I calculated the density and mean nearest-neighbour distance of 12 crystals that contain carbon with PET-OMat-S in UPET, and the table below lists the results. The mean atomic mass is not a result of the calculations. It follows from the formula.

| crystal | density (g/cm³) | mean nearest-neighbour distance (Å) | mean atomic mass (u) |
|---|---|---|---|
| Al2CO (Ima2) | 2.93 | 1.919 | 20.49 |
| Si6GeC (R3) | 3.24 | 2.133 | 31.64 |
| SiC7 (Amm2) | 3.35 | 1.595 | 14.02 |
| Si3Sn2C5 (Cm) | 5.03 | 1.951 | 38.17 |
| TaSi4C5 (R3m) | 5.22 | 1.922 | 35.33 |
| Sn7C (P-43m) | 5.67 | 2.519 | 105.37 |
| SnC3 (P-4m2) | 6.18 | 1.806 | 38.69 |
| Ta3Si4Ge2C5 (Cm) | 7.38 | 2.012 | 61.46 |
| SrHfCO (R3m) | 8.06 | 2.367 | 73.53 |
| Mo2C (Pbcn) | 9.04 | 2.106 | 67.97 |
| Ta4GeC3 (P-43m) | 10.56 | 2.164 | 104.06 |
| Ta2NbC3 (C2/m) | 12.02 | 2.225 | 81.81 |

Of all rows, Ta2NbC3 shows the highest density, at 12.02 g/cm³. The lowest density belongs to Al2CO, at 2.93 g/cm³. I see a tendency for the mean atomic mass to be higher where the density is higher.

I note Mo2C as an exception. Against Sn7C, it has the higher density (9.04 g/cm³ against 5.67 g/cm³), while its mean atomic mass is lower (67.97 u against 105.37 u). Although the atoms of Sn7C are heavier than those of Mo2C, it comes out less dense, because each atom occupies 30.873 Å³ while in Mo2C it is 12.490 Å³. I split the table: the 4 crystals that contain tantalum average 8.79 g/cm³ in density, the remaining ones 5.44 g/cm³.